## Crystals that contain lead and their calculated formation energy, bulk modulus and longitudinal speed of sound

Below are the formation energy, bulk modulus and longitudinal speed of sound of 9 crystals that contain lead. They were calculated with PBE. The program was CP2K. Unlike the other columns, the mean atomic mass does not come from the calculations. It is read off the formula.

| crystal | mean atomic mass (u) | formation energy (eV/atom) | bulk modulus (GPa) | longitudinal speed of sound (km/s) |
|---|---|---|---|---|
| PbTiO3 (cubic perovskite) | 60.6 | -2.2801 | 173 | 6.092 |
| PbSbPO6 (P312) | 50.7 | -1.3656 | 108 | 5.316 |
| GePb2C (P3m1) | 124.8 | 1.0132 | 48 | 3.074 |
| PbSe (rock salt) | 143.1 | -0.5792 | 47 | 3.283 |
| Sr6SnPbO2 (Fm-3m) | 88.4 | -1.4570 | 41 | 4.117 |
| Ge3Sn2Pb3 (P3m1) | 134.6 | 0.2270 | 35 | 2.909 |
| SiPb3 (R3m) | 162.4 | 0.3800 | 32 | 2.563 |
| CsInPb2F6 (R3) | 77.6 | -2.2852 | 20 | 2.411 |
| CsPbI2Cl (P4/mmm) | 125.9 | -1.3067 | 17 | 2.494 |

The highest bulk modulus belongs to PbTiO3. The lowest bulk modulus belongs to CsPbI2Cl. Crystals with a higher longitudinal speed of sound mostly have a higher bulk modulus as well. Compare Sr6SnPbO2 with GePb2C. The longitudinal speed of sound is higher for Sr6SnPbO2 (4.117 km/s against 3.074 km/s). The bulk modulus is lower for Sr6SnPbO2 (41 GPa against 48 GPa). This runs against the tendency.

The calculations do not settle whether all of these crystals can be made. Some of them are purely hypothetical.